Crystals that contain manganese and their computed Young's modulus and elastic constant C11

For 9 crystals that contain manganese I ran MACE-MPA-0 calculations in MACE. The table shows the resulting Young's modulus and elastic constant C11.

```
crystal            structure  Young's modulus (GPa)  C11 (GPa)
Mn2BeSeS2               P3m1                   35.8      44.31
MnTlF3      cubic perovskite                   69.1      95.08
Mn2CoAgSb2               R3m                   70.2     116.64
Mn2CoCuSb2             P-4m2                  112.4     157.24
Mn2FeSb                F-43m                  149.1     151.59
Mn6SiGeC2             P4/mmm                  161.6     233.41
MnFeNi3Pd3              P4mm                  193.7     231.91
MnNi9PtRu               P4mm                  245.0     289.31
MnFe5Co4              P4/mmm                  245.9     256.32
```

Crystals with a higher elastic constant C11 mostly have a higher Young's modulus as well, though not in every case. I'd point to Mn2CoCuSb2 and Mn2FeSb as one exception. The elastic constant C11 is 157.24 GPa for Mn2CoCuSb2 and 151.59 GPa for Mn2FeSb, while the Young's modulus is 112.4 GPa for Mn2CoCuSb2 and 149.1 GPa for Mn2FeSb, so the Young's modulus of Mn2CoCuSb2 is lower despite its higher elastic constant C11. The mean Young's modulus is 196.2 GPa among the 3 crystals that contain iron, against 115.7 GPa among those that don't.